**Overview of elastic constant C11 and Poisson's ratio in crystals of space group R-3m**

The table below lists the elastic constant C11 and Poisson's ratio of 11 crystals of space group R-3m, all calculated with PET-OMat-S in UPET.

| crystal | C11 (GPa) | Poisson's ratio |
|---|---|---|
| GdYP2 | 143.72 | 0.234 |
| LiYS2 | 112.45 | 0.261 |
| Ba2PI | 44.48 | 0.269 |
| Ti2PN | 304.18 | 0.271 |
| Mg2ZnCdO4 | 258.42 | 0.291 |
| Li2TaCo3O8 | 217.06 | 0.292 |
| Sn2TeSe | 69.09 | 0.313 |
| Li2MgMnPd4 | 152.62 | 0.334 |
| Y4InAgHg2 | 95.28 | 0.340 |
| TaCu | 210.59 | 0.419 |
| Ni4CuAgSn2 | 224.51 | 0.420 |

The table shows no clear relationship between the Poisson's ratio and the elastic constant C11. Ba2PI and Ti2PN have almost the same Poisson's ratio (0.269 and 0.271), but their elastic constant C11 differs clearly: 44.48 GPa against 304.18 GPa. Averaged over the 3 entries that contain phosphorus, the Poisson's ratio comes to 0.258, against 0.334 for the remaining crystals. In this set, GdYP2 has the lowest Poisson's ratio, at 0.234, and Ni4CuAgSn2 the highest Poisson's ratio, at 0.420.